Here are calculated maximum shift of a host atom and outward shift of the neighbours for 16 point defects in crystals that contain strontium. The calculations were done with PBEsol in VASP.

```
crystal        crystal structure                                       defect  max. shift of a host atom (Å)  mean outward shift of neighbours (Å)
SrPd3O4                    Pm-3n                 Sr vacancy, cell of 31 atoms                          0.055                                 0.018
Sr2Li2TeC                 Pmn2_1  Li vacancy (11-fold site), cell of 23 atoms                          0.247                                 0.221
Sr2HfSnO6                   I4/m          Hf-on-Sr antisite, cell of 30 atoms                          0.541                                -0.265
Sr2ZrRuO6                   I4/m    O vacancy (6-fold site), cell of 29 atoms                          0.120                                -0.008
Sr2Zr7O16                    R-3    O vacancy (site 1 of 4), cell of 24 atoms                          0.096                                 0.045
Sr6GaN5                 P6_3/mcm                 Sr vacancy, cell of 23 atoms                          0.379                                 0.201
SrF2                    fluorite                 Sr vacancy, cell of 23 atoms                          0.170                                 0.170
SrCaTi2O6                  I-42m          Sr-on-Ca antisite, cell of 40 atoms                          0.105                                 0.065
Na2Sr2CS                     P-6   Na vacancy (6-fold site), cell of 35 atoms                          0.303                                 0.014
BaSrGe2O6                 P4/mmm                 Ge vacancy, cell of 39 atoms                          0.290                                 0.202
SrGa2H2                    P-3m1                 Sr vacancy, cell of 39 atoms                          0.083                                 0.053
Sr2TaInO6                   C2/m                 Sr vacancy, cell of 29 atoms                          0.320                                 0.286
NaSrAs                     P-62m                 Sr vacancy, cell of 26 atoms                          0.531                                -0.033
Sr3Sc2Cu2S2O5             I4/mmm                 Cu vacancy, cell of 27 atoms                          0.295                                 0.017
SrAgAs                  P6_3/mmc          As-on-Ag antisite, cell of 24 atoms                          0.109                                 0.109
SrYPb6                     Fm-3m           Sr-on-Y antisite, cell of 32 atoms                          0.064                                 0.064
```

I see no clear relation between outward shift of the neighbours and maximum shift of a host atom in this table.